**A table of crystals of space group Pmm2 with their band gaps**

Below are the band gaps of 20 crystals of space group Pmm2. We calculated them with AM05, using Quantum ESPRESSO. Structural relaxation was done first, with PBEsol, not with the method used for the values here. Bear in mind that the mean atomic mass is not a computed value. The formula fixes it.

```
crystal     band gap (eV)  mean atomic mass (u)
BeSiCO              0.532                    16
KNaNb2O6            1.968                    34
Nb2O5               1.382                    38
TiTaNbVO8           0.000                    42
BaSrZrTiO6          2.492                    46
Zr2HfNbO8           0.000                    48
Sr2HfTiO6           2.420                    50
ZrHf2SiO8           1.740                    50
ZrHf2GeO8           1.078                    54
Sr2NbBiO6           1.339                    57
ZrHf2SnO8           2.553                    58
Ba2ScTaO6           1.215                    60
ZrHf2TaO8           0.000                    63
Ta2O5               2.007                    63
Ba2LaTaO6           3.078                    69
KNaNb2Se6           0.000                    72
Fe4TeSe3            0.000                    73
Ba2TaBiO6           1.901                    76
GaInSbN             0.000                    80
CdHg3TeS3           0.000                   117
```

Going down a group gives no steady trend here: ZrHf2SiO8 1.740 eV, ZrHf2GeO8 1.078 eV, ZrHf2SnO8 2.553 eV. The band gap does not rise or fall all the way. The band gap says little about the mean atomic mass here. The two do not follow each other in any clear way.

AM05 usually gives band gaps that are smaller than those measured.